### Elastic constant C12, elastic constant C33 and minimum optical phonon frequency: crystals that contain copper

We calculated the elastic constant C12, elastic constant C33 and minimum optical phonon frequency of 11 crystals that contain copper with SevenNet-0, using SevenNet. The table collects the results. Mean atomic mass comes straight from the formula, not from the calculations.

```
crystal    structure  C12 (GPa)  C33 (GPa)  mean atomic mass (u)  min. optical phonon at Γ (cm⁻¹)
TaCo2Cu       P4/mmm        235     308.29                 90.59                            125.7
NbCu            R-3m        135     274.94                 78.23                             81.6
Cu2PF          P-4m2         50     252.46                 44.27                             40.9
TaAl5CuMo     P4/mmm        154     239.44                 59.42                             77.4
Al5CuWMo      P4/mmm        156     238.17                 59.78                             80.8
Fe2Co3Cu3       P4mm        162     171.05                 59.89                            107.3
Y2CuS4        I4/mmm         50     168.70                 52.80                           -103.2
GaCuO2           R3m        106     134.48                 41.32                             66.0
CuSbSe2         R-3m         86      89.51                 85.81                            -74.0
CuBiF4          R-3m        132      60.99                 58.09                            -74.0
CuBiSe2          R3m         39      60.78                107.62                             18.3
```

The elastic constant C33 ranges from 60.78 GPa for CuBiSe2 up to 308.29 GPa for TaCo2Cu. Crystals with a higher minimum optical phonon frequency mostly have a higher elastic constant C33 too. Fe2Co3Cu3 and Cu2PF go against this. Fe2Co3Cu3 has the higher minimum optical phonon frequency, 107.3 cm⁻¹ to 40.9 cm⁻¹, while its elastic constant C33 of 171.05 GPa is lower than the 252.46 GPa of Cu2PF.

In the table, imaginary phonon frequencies are listed as negative numbers. So any row with a negative value describes a structure that is not stable in this form.